# Crystals of three elements, calculated band gaps

The following table contains calculated band gaps for 8 crystals of three elements. The calculations used EV93 as implemented in VASP 6.6.1. Structural relaxation preceded these calculations and was performed with HSE06. Values of the mean atomic mass were not calculated but follow from the composition stated in the formula.

| crystal | mean atomic mass (u) | band gap (eV) |
|---|---|---|
| Ca4Bi2O (I4/mmm) | 84.9 | 0.893 |
| NbGaO4 (P2/c) | 37.8 | 3.357 |
| GaCuSe2 (I-42d) | 72.8 | 0.594 |
| SnSiO4 (P6_3mc) | 35.1 | 3.327 |
| CoAs2O6 (P-31m) | 33.9 | 1.063 |
| Bi2SeO2 (I4/mmm) | 105.8 | 0.810 |
| Mg2ZnAs2 (P3m1) | 52.8 | 0.670 |
| ZnCN2 (I-42d) | 26.4 | 4.021 |

The band gap tends to fall as the mean atomic mass rises across the table. Although Ca4Bi2O has a higher mean atomic mass than Mg2ZnAs2 (84.9 u and 52.8 u), its band gap of 0.893 eV is larger than the 0.670 eV of Mg2ZnAs2. The band gap ranges from 0.594 eV for GaCuSe2 to 4.021 eV for ZnCN2.